### Crystals that contain nickel: shear modulus, Poisson's ratio and maximum zone-centre phonon frequency without LO shift

Here is a table of 14 crystals that contain nickel with their shear modulus, Poisson's ratio and maximum zone-centre phonon frequency without LO shift, all calculated with PET-OMat-S in UPET.

```
crystal	structure	shear modulus (GPa)	Poisson's ratio	max. phonon at Γ, no LO shift (cm⁻¹)
Ni2PtRu2Si10	R3m	32	0.398	362.20
Co10NiPd	P3m1	90	0.265	290.75
MnCoNi2	P3m1	89	0.247	279.68
Ni3Pd	P4/mmm	76	0.324	269.67
Fe5Co3Ni2	P4/mmm	63	0.326	268.34
FeNi2Pt3	P2/m	100	0.246	268.28
Ni3Pd	I4/mmm	74	0.325	264.08
Fe2CoNi4Pt	Pmmm	95	0.275	262.06
CaCoNiGe2	I-4m2	38	0.308	261.76
Ga3Fe3Co4Ni2	P-3m1	45	0.382	257.56
In3Ni2Ag	Cmmm	35	0.321	214.47
FeNiAs4	R-3m	33	0.379	213.47
NiPtIr2	Pmmm	124	0.306	212.35
NiAuSn6Bi2	P2	13	0.377	160.56
```

Looking at the shear modulus, the range runs from 13 GPa for NiAuSn6Bi2 up to 124 GPa for NiPtIr2. In most cases, a crystal whose shear modulus is higher has a Poisson's ratio that is lower. Fe5Co3Ni2 and In3Ni2Ag are a case where the trend breaks. Although Fe5Co3Ni2 has the higher shear modulus, at 63 GPa versus 35 GPa, its Poisson's ratio is higher, at 0.326 versus 0.321. Among the crystals, 4 contain platinum. Their average shear modulus is 88 GPa, against 56 GPa for the rest of the table.